The table below lists the density and mean nearest-neighbour distance of 20 crystals that contain iron. I calculated all values with PBEsol in GPAW.

<table>
<tr><th>crystal</th><th>structure</th><th>density (g/cm³)</th><th>mean nearest-neighbour distance (Å)</th></tr>
<tr><td>FeCu6GeS8</td><td>F-43m</td><td>4.6</td><td>2.2255</td></tr>
<tr><td>NaY2FeO6</td><td>R-3</td><td>5.0</td><td>1.9645</td></tr>
<tr><td>FeCo2S4</td><td>spinel</td><td>5.2</td><td>2.1314</td></tr>
<tr><td>Sr2YFeO6</td><td>Fm-3m</td><td>5.4</td><td>2.0756</td></tr>
<tr><td>VFeSi</td><td>half-Heusler</td><td>5.7</td><td>2.3410</td></tr>
<tr><td>ZrFe6Si5Ge</td><td>P-6m2</td><td>6.7</td><td>2.4095</td></tr>
<tr><td>TiFe2BiO6</td><td>R3</td><td>6.7</td><td>1.9871</td></tr>
<tr><td>La2TiFeO6</td><td>P4/mmm</td><td>6.9</td><td>2.0634</td></tr>
<tr><td>BaFe2As2</td><td>I4/mmm</td><td>7.0</td><td>2.5106</td></tr>
<tr><td>Al2FeCo3</td><td>P-3m1</td><td>7.0</td><td>2.4263</td></tr>
<tr><td>Fe2NiSi</td><td>F-43m</td><td>7.6</td><td>2.4187</td></tr>
<tr><td>FeCoB</td><td>Fmmm</td><td>8.1</td><td>2.1120</td></tr>
<tr><td>Fe3Rh3Si2Ge</td><td>P-6</td><td>8.5</td><td>2.4163</td></tr>
<tr><td>FeCoNi2</td><td>Heusler</td><td>8.9</td><td>2.4160</td></tr>
<tr><td>ZnFe2Pd</td><td>P4/mmm</td><td>9.1</td><td>2.5617</td></tr>
<tr><td>MnFe3CoPd3</td><td>P-4m2</td><td>9.6</td><td>2.5703</td></tr>
<tr><td>TaFePb2O6</td><td>C2/m</td><td>9.8</td><td>2.1104</td></tr>
<tr><td>VFeNi3Pd3</td><td>P-4m2</td><td>10.0</td><td>2.5721</td></tr>
<tr><td>FePb</td><td>P6/mmm</td><td>11.4</td><td>2.7150</td></tr>
<tr><td>FePt</td><td>R-3m</td><td>15.3</td><td>2.6650</td></tr>
</table>

If I sort the table by mean nearest-neighbour distance, FePb comes out on top at 2.7150 Å and NaY2FeO6 at the bottom at 1.9645 Å. I see a general tendency for the mean nearest-neighbour distance to be larger when the density is higher. It is a tendency, not a law. The tendency does not hold for TaFePb2O6 compared with BaFe2As2. Although the density of TaFePb2O6 is higher (9.8 g/cm³ against 7.0 g/cm³), its mean nearest-neighbour distance, 2.1104 Å, is smaller than the 2.5106 Å of BaFe2As2. La2TiFeO6 and BaFe2As2 have almost the same density, 6.9 g/cm³ and 7.0 g/cm³, but clearly different mean nearest-neighbour distances: 2.0634 Å and 2.5106 Å.